# Calculated elastic constant C33, estimated Vickers hardness and elastic constant C11 for crystals that contain silicon

Below are 8 crystals that contain silicon. For each one, the table shows the elastic constant C33, estimated Vickers hardness and elastic constant C11 that come out of our GFN1-xTB calculations in tblite.

\begin{tabular}{lrrrr}
\hline
crystal & structure & C33 (GPa) & estimated Vickers hardness (GPa) & C11 (GPa) \\
\hline
SiGe3Sn2 & P3m1 & 122.01 & 2.7 & 84.18 \\
Si4Ge7Sn3 & R3m & 122.90 & 4.3 & 105.77 \\
Si7Sn & I-42m & 125.09 & 6.1 & 125.56 \\
SiSn & P-3m1 & 118.67 & 2.4 & 73.52 \\
SiC2 & P3m1 & 621.17 & 23.5 & 426.47 \\
Si7Ge2Sn7 & P3m1 & 116.93 & 2.6 & 72.37 \\
SiSn2 & P3m1 & 93.01 & 2.8 & 88.32 \\
Si7GeSnC7 & P3m1 & 372.68 & 14.1 & 316.12 \\
\hline
\end{tabular}

- Elastic constant C11 and elastic constant C33 tend to move together here: a higher elastic constant C11 usually comes with a higher elastic constant C33.
- One exception shows up with SiSn2 and SiSn: SiSn2 has the higher elastic constant C11 (88.32 GPa against 73.52 GPa), and still its elastic constant C33 is lower, 93.01 GPa against 118.67 GPa.
- The elastic constant C33 runs from 93.01 GPa for SiSn2 up to 621.17 GPa for SiC2.